In this experiment 14 point defects in crystals that contain ruthenium were calculated with PBEsol in VASP, and their outward shift of the neighbours and defect formation energy are set out below.

| crystal | crystal structure | defect | mean outward shift of neighbours (Å) | defect formation energy (eV) |
|---|---|---|---|---|
| NiRuGe4 | R-3m | Ru vacancy, cell of 23 atoms | −0.07 | 0.9 |
| RuReB4 | P-6m2 | B vacancy (site 1 of 2), cell of 23 atoms | −0.06 | 2.4 |
| Ir2RuSi6 | P-3m1 | Si vacancy (next to 1 Ir, 3 Ru and 6 Si), cell of 35 atoms | −0.03 | 1.4 |
| TiNbRu2 | Heusler | Ti-on-Nb antisite, cell of 32 atoms | −0.02 | −1.3 |
| IrRu5 | R32 | Ru vacancy (next to 3 Ir and 9 Ru), cell of 23 atoms | −0.02 | 2.9 |
| NiRu | R-3m | Ni-on-Ru antisite, cell of 32 atoms | −0.02 | −0.7 |
| YRu3B2 | P6/mmm | Y vacancy, cell of 35 atoms | −0.01 | 4.5 |
| TiRuTe | half-Heusler | Te vacancy, cell of 23 atoms | 0.00 | 5.4 |
| ZrRuP | P-62m | P-on-Ru antisite, cell of 27 atoms | 0.00 | 1.0 |
| Ti5NbRu6 | I4/mmm | Ti vacancy (site 2 of 3), cell of 23 atoms | 0.00 | 3.5 |
| Al2Ru | I4/mmm | Al-on-Ru antisite, cell of 27 atoms | 0.02 | 0.6 |
| IrRuW2O8 | Cmm2 | Ir-on-W antisite (site 2 of 2), cell of 24 atoms | 0.05 | 3.5 |
| PdRuSi4 | R-3m | Si-on-Pd antisite, cell of 24 atoms | 0.05 | 1.5 |
| Ti2TaNbRu4 | R-3m | Ru-on-Ta antisite, cell of 32 atoms | 0.11 | 1.1 |

The outward shift of the neighbours and the defect formation energy show no evident connection here. Of the crystals in the table, the Ru-on-Ta antisite in Ti2TaNbRu4 has the largest outward shift of the neighbours, at 0.11 Å, and the Ru vacancy in NiRuGe4 the smallest, at −0.07 Å.

All defects are taken as neutral, with energies given for exchange of atoms with the pure elements.